The following table gives calculated values of change in volume per atom, substitution energy and distance to the site's neighbours for 10 point defects in crystals that contain boron. All values were obtained with r2SCAN in the unnamed plane-wave code.

```
crystal	crystal structure	defect	change in volume (%)	substitution energy (eV)	mean distance to neighbours (Å)
B	R-3m	Sn-doped, cell of 48 atoms	5.4	7.87	2.147
AlB2	P6/mmm	Ga-doped, cell of 72 atoms	2.5	3.52	1.963
FeCo3B4	Pm	Mn-doped, cell of 32 atoms	0.8	-0.01	2.156
Mo3B2	P4/mbm	Nb-doped, cell of 30 atoms	0.6	-0.31	2.642
MoB2	R-3m	W-doped, cell of 24 atoms	0.0	0.28	2.337
TiB2	P6/mmm	Mn-doped, cell of 54 atoms	-0.1	3.01	2.377
RuB2	Pmmn	C-doped, cell of 24 atoms	-0.2	1.97	1.643
UReB4	Cmmm	Hf-doped, cell of 24 atoms	-1.4	-0.07	2.764
TaB2	P6/mmm	V-doped, cell of 24 atoms	-1.5	-0.24	2.393
ScB2	P6/mmm	C-doped, cell of 24 atoms	-1.5	0.50	1.770
```

Crystals with a larger distance to the site's neighbours tend, on the whole, to have a lower substitution energy. Sn-doped B departs from this tendency. Its distance to the site's neighbours is larger than that of C-doped RuB2 (2.147 Å against 1.643 Å), yet its substitution energy is higher (7.87 eV against 1.97 eV). The comparison of Mn-doped TiB2 with Mn-doped FeCo3B4 likewise departs from the trend. Here Mn-doped TiB2 exhibits the larger distance to the site's neighbours (2.377 Å versus 2.156 Å), yet its substitution energy of 3.01 eV is higher than the -0.01 eV found for Mn-doped FeCo3B4. All defects are taken to be neutral. Their energies are given for atoms exchanged with the pure elements.